For each of 9 germanium vacancies, the table lists the maximum shift of a host atom and outward shift of the neighbours. These are computed values, obtained with PBEsol as implemented in the unnamed code.

| crystal | crystal structure | defect | max. shift of a host atom (Å) | mean outward shift of neighbours (Å) |
|---|---|---|---|---|
| TaGe2 | P6_222 | Ge vacancy, cell of 26 atoms | 0.228 | -0.055 |
| Ge9Sn | R3m | Ge vacancy (site 7 of 9), cell of 29 atoms | 0.429 | -0.400 |
| Si2GeSnC2 | I-4m2 | Ge vacancy, cell of 53 atoms | 0.426 | -0.248 |
| Ge3N4 | I-43d | Ge vacancy, cell of 27 atoms | 0.102 | 0.011 |
| Ge5SnSe6 | Pm | Ge vacancy (site 3 of 3), cell of 23 atoms | 0.228 | 0.051 |
| Ge | P6_3/mmc | Ge vacancy (site 2 of 2), cell of 71 atoms | 0.490 | -0.429 |
| Ge15Sn | P3m1 | Ge vacancy (site 1 of 15), cell of 47 atoms | 0.488 | -0.466 |
| SiGe9 | R3m | Ge vacancy (site 5 of 9), cell of 39 atoms | 0.688 | -0.402 |
| W5Si6Ge4 | Cm | Ge vacancy (site 1 of 4), cell of 29 atoms | 0.206 | -0.054 |

Crystals with a larger maximum shift of a host atom mostly have a smaller outward shift of the neighbours. The tendency does not hold for the Ge vacancy in SiGe9 and the Ge vacancy in Ge15Sn. With 0.688 Å against 0.488 Å, the Ge vacancy in SiGe9 has the larger maximum shift of a host atom, but with -0.402 Å against -0.466 Å, its outward shift of the neighbours is larger. The outward shift of the neighbours ranges from -0.466 Å for the Ge vacancy in Ge15Sn to 0.051 Å for the Ge vacancy in Ge5SnSe6.